### Computed change in volume per atom, substitution energy and maximum gap near the Fermi level of selected antimony-doped crystals that contain selenium

The table lists the change in volume per atom, substitution energy and maximum gap near the Fermi level of 10 antimony-doped crystals that contain selenium, calculated with r2SCAN in VASP.

```
crystal	crystal structure	defect	change in volume (%)	substitution energy (eV)	max. gap near the Fermi level (eV)
Te5Se	C2	Sb-doped, cell of 36 atoms	-0.9	0.217	0.22
Pb6Te2Se3S	P3m1	Sb-doped, cell of 36 atoms	-0.3	1.828	0.52
Ge4Te3Se	Pm	Sb-doped, cell of 32 atoms	0.4	0.857	0.32
Al4SeC2S	I-4	Sb-doped, cell of 64 atoms	1.0	3.895	0.93
MgHgTeSe	R3m	Sb-doped, cell of 28 atoms	1.1	2.416	0.75
Cd4TeSeS2	Pmm2	Sb-doped, cell of 32 atoms	1.2	2.313	0.29
MgZnSe2	P3m1	Sb-doped, cell of 36 atoms	1.4	2.899	1.58
Al3CuAs2Se2	P-4m2	Sb-doped, cell of 32 atoms	1.7	1.118	1.19
MgSe	rock salt	Sb-doped, cell of 32 atoms	2.0	3.813	1.70
Mg2Hg2SeS3	Fmm2	Sb-doped, cell of 32 atoms	2.3	2.746	0.60
```

The maximum gap near the Fermi level of Sb-doped MgSe, 1.70 eV, is the largest maximum gap near the Fermi level in the set. At the other end lies Sb-doped Te5Se, with 0.22 eV. For the majority of entries, a higher substitution energy is accompanied by a larger maximum gap near the Fermi level. Sb-doped Mg2Hg2SeS3 and Sb-doped Al3CuAs2Se2 run counter to this trend. The substitution energy is 2.746 eV for Sb-doped Mg2Hg2SeS3 and 1.118 eV for Sb-doped Al3CuAs2Se2, whereas the maximum gap near the Fermi level is 0.60 eV and 1.19 eV, so that the maximum gap near the Fermi level of Sb-doped Mg2Hg2SeS3 is smaller despite its higher substitution energy. Another exception is found in Sb-doped Al4SeC2S relative to Sb-doped MgZnSe2: the substitution energy is higher for Sb-doped Al4SeC2S (3.895 eV versus 2.899 eV), whereas the maximum gap near the Fermi level is smaller for Sb-doped Al4SeC2S (0.93 eV versus 1.58 eV). The 5 crystals that contain tellurium have a mean maximum gap near the Fermi level of 0.42 eV, the others one of 1.20 eV. The defects considered carry no charge, and the energies refer to exchange of atoms with the pure elements.